Mean nearest-neighbour distance, density and formation energy of crystals that contain magnesium

I calculated the mean nearest-neighbour distance, density and formation energy of 12 crystals that contain magnesium with PBEsol in VASP, and the results are in the table below. Unlike the other columns, the mean atomic mass was not calculated but taken from the formula.

| crystal | structure | mean nearest-neighbour distance (Å) | mean atomic mass (u) | density (g/cm³) | formation energy (eV/atom) |
|---|---|---|---|---|---|
| MgAl | Imma | 2.99 | 25.6 | 2.244 | 0.0158 |
| CaMg9Co2 | P6/mmm | 2.72 | 31.4 | 2.367 | 0.0977 |
| MgZn3S4 | Cm | 2.33 | 43.6 | 3.607 | -0.9519 |
| BaSrMg4 | P6_3mc | 3.36 | 53.7 | 2.840 | -0.1018 |
| Ca6MgTl | R-3m | 3.46 | 58.6 | 2.943 | -0.1080 |
| Mg4CdSe5 | I-4m2 | 2.58 | 60.4 | 3.780 | -1.0824 |
| LiMg2Ag3 | P-3m1 | 2.78 | 63.2 | 6.194 | -0.2308 |
| MgCd2HgO4 | R3m | 2.11 | 64.2 | 6.911 | -1.1995 |
| MgCd2Hg3O6 | Cm | 2.13 | 78.9 | 8.136 | -0.8957 |
| Mg4Ag4Sb3As | P-43m | 2.75 | 80.7 | 6.122 | -0.2415 |
| MgCdSn2As4 | I-4 | 2.62 | 84.2 | 5.035 | -0.1784 |
| Mg2Cd2Te3Se | Pmmm | 2.87 | 91.9 | 6.024 | -0.5999 |

Crystals with a larger mean nearest-neighbour distance mostly have a higher formation energy as well. Compare Ca6MgTl and CaMg9Co2: the mean nearest-neighbour distance is larger for Ca6MgTl (3.46 Å, against 2.72 Å), but the formation energy is lower (-0.1080 eV/atom, against 0.0977 eV/atom).